**Table of formation energy, density and mean nearest-neighbour distance for crystals of space group R-3m**

The table below lists the formation energy, density and mean nearest-neighbour distance of 18 crystals of space group R-3m, as calculated with PBE in CP2K 2026.2. Mean atomic masses were derived from the formulas and are not outputs of the calculations.

```
crystal,formation energy (eV/atom),density (g/cm³),mean atomic mass (u),mean nearest-neighbour distance (Å)
CoPdSi2Ge2,-0.183,6.43,61.13,2.4006
Ge5Se4S,-0.247,5.29,71.11,2.8090
NbMo4,0.327,9.41,95.34,2.6959
ZrVSi2,-0.365,4.90,49.58,2.5215
NaNbN2,-0.785,4.89,35.98,2.2236
Hf2Ta2NbC5,-0.862,12.51,87.18,2.2485
Zr3Hf2O10,-3.438,7.97,52.71,2.1920
Mg3ZnO4,-2.319,4.23,25.29,2.1412
Y2ScGaN4,-1.325,5.69,43.56,2.3056
CaTi4Se8,-1.289,4.49,66.41,2.5979
TiPtSi4,-0.350,6.08,59.21,2.5047
BaPb3Se2S2,-0.903,6.72,122.62,3.0937
ZnPb3Se4,-0.486,7.60,125.36,2.9781
Li4Au,-0.158,4.09,44.95,2.8242
Hf5C2N3,-1.611,13.31,95.85,2.2715
MgO2,-1.612,2.94,18.77,1.7087
GaCd3,0.032,7.58,101.74,2.9735
TiAl4Co,-0.016,3.46,35.79,2.5156
```

The mean atomic masses roughly follow the mean nearest-neighbour distances, with the higher mean atomic masses found mostly among the crystals of larger mean nearest-neighbour distance. This does not hold for Li4Au compared with Hf5C2N3. With a larger mean nearest-neighbour distance, 2.8242 Å versus 2.2715 Å, Li4Au nonetheless has a lower mean atomic mass, 44.95 u versus 95.85 u. ZrVSi2 and Hf2Ta2NbC5 likewise depart from the tendency. The mean nearest-neighbour distance of ZrVSi2 is larger (2.5215 Å versus 2.2485 Å), but its mean atomic mass of 49.58 u is lower than the 87.18 u obtained for Hf2Ta2NbC5.